## Results for crystals of the CsCl type: formation energy, Fermi velocity and lattice parameter a

For 7 crystals of the CsCl type, formation energy, Fermi velocity and lattice parameter a were calculated with PBEsol using the unnamed code. The results are given below.

| crystal | formation energy (eV/atom) | mean Fermi velocity (×10⁵ m/s) | a (Å) |
|---|---|---|---|
| CoW | 0.3139 | 2.8 | 2.9689 |
| CoCu | 0.2713 | 3.2 | 2.7903 |
| FeMo | 0.1747 | 3.8 | 2.9682 |
| WMo | −0.0140 | 6.4 | 3.1410 |
| NbMo | −0.1293 | 8.7 | 3.1947 |
| TaMo | −0.1922 | 8.0 | 3.1948 |
| ThBi | −0.5939 | 3.8 | 3.8864 |

A larger lattice parameter a mostly goes with a lower formation energy in this table. CoW and CoCu do not follow this tendency. CoW has the larger lattice parameter a (2.9689 Å against 2.7903 Å), but its formation energy is higher (0.3139 eV/atom against 0.2713 eV/atom). The formation energy ranges from −0.5939 eV/atom for ThBi to 0.3139 eV/atom for CoW.